This table lists 8 crystals of three elements together with their Debye temperature, elastic constant C13, bulk modulus and elastic constant C33, each computed with PET-OMat-S as implemented in UPET 0.3.1.

```
crystal      structure  elastic Debye temperature (K)  C13 (GPa)  bulk modulus (GPa)  C33 (GPa)
Cs2RbGa9         I-4m2                            226         14                  29       63.1
CdSnSb2           P3m1                            152         18                  35       59.9
ZnGeTe2         P4/mmm                            229         25                  46       92.1
HgSnN2            P3m1                            260         62                  98      193.6
CdNi2O4         I4_1/a                            376        115                 128      149.4
CoPtSi    half-Heusler                            336        119                 193      342.1
CoRuSi4         P4/mmm                            402        152                 156      195.0
Pt2RhIr           P3m1                            279        179                 257      386.2
```

A higher bulk modulus is, for the most part, accompanied by a higher elastic constant C33. Comparing CdSnSb2 with Cs2RbGa9 illustrates a departure from the trend. With a bulk modulus of 35 GPa against 29 GPa, CdSnSb2 might be expected to follow the pattern, yet its elastic constant C33 of 59.9 GPa is lower than the 63.1 GPa found for Cs2RbGa9. The highest elastic constant C33 in the table belongs to Pt2RhIr (386.2 GPa), and the lowest to CdSnSb2 (59.9 GPa).